A survey of Poisson's ratio, elastic constant C33 and effective electron mass in crystals that contain antimony

What follows is a table of 7 crystals that contain antimony, each given with its Poisson's ratio, elastic constant C33 and effective electron mass. None of these figures was measured: they come from calculations with LDA, carried out in SIESTA 5.4.2.

\begin{tabular}{lrrrr}
\hline
crystal & structure & Poisson's ratio & C33 (GPa) & electron mass (mₑ) \\
\hline
GeSb2O6 & P-31m & 0.311 & 109 & 0.52 \\
InSb2BrO4 & P4/mmm & 0.281 & 99 & 0.22 \\
BSbO4 & I4\_1/amd & 0.281 & 575 & 0.26 \\
Al2SbAs & P-4m2 & 0.269 & 96 & 0.14 \\
Al2GaSb2As & P3m1 & 0.263 & 121 & 0.12 \\
GaPb2SbO6 & P4/mmm & 0.257 & 285 & 0.20 \\
Na3Sb & P6\_3/mmc & 0.241 & 54 & 0.07 \\
\hline
\end{tabular}

Among these crystals, GeSb2O6 has the largest effective electron mass, at 0.52 mₑ, and Na3Sb the smallest, at 0.07 mₑ. As a rule, though not without exceptions, the effective electron mass rises with the Poisson's ratio. One departure from the rule concerns Al2SbAs and GaPb2SbO6. Although Al2SbAs has the higher Poisson's ratio (0.269, compared with 0.257), its effective electron mass of 0.14 mₑ is smaller than the 0.20 mₑ of GaPb2SbO6. A mean effective electron mass of 0.30 mₑ is found for the 4 entries that contain oxygen, compared with 0.11 mₑ for the rest.